The table lists the density, mean nearest-neighbour distance and formation energy of 8 crystals of two elements, as calculated with SevenNet-l3i5 in SevenNet 0.13.0. Unlike the other values, the mean atomic mass follows from the chemical formula.

```
crystal  structure  mean atomic mass (u)  density (g/cm³)  mean nearest-neighbour distance (Å)  formation energy (eV/atom)
Ni3Cu       I4/mmm                 59.91             9.04                               2.4939                        0.03
KO           P-62m                 27.55             2.42                               2.1047                       −1.05
SrH2      fluorite                 29.88             3.04                               2.5138                       −0.55
La5Sn3    P6_3/mcm                131.33             6.29                               3.3067                       −0.71
Hf2Ni       I4/mcm                138.56            12.86                               2.6899                       −0.36
SiO2          Ama2                 20.03             2.10                               1.6240                       −2.80
SnC       wurtzite                 65.36             6.68                               2.1905                        0.74
SiO2        P6_422                 20.03             2.37                               1.6227                       −2.79
```

Among the crystals listed, La5Sn3 has the largest mean nearest-neighbour distance, at 3.3067 Å, and SiO2 (P6_422) the smallest, at 1.6227 Å. The mean atomic mass is mostly higher where the mean nearest-neighbour distance is larger. An exception is formed by SrH2 and SnC: the mean nearest-neighbour distance of SrH2 (2.5138 Å) is larger than that of SnC (2.1905 Å), yet its mean atomic mass (29.88 u) is lower than that of SnC (65.36 u).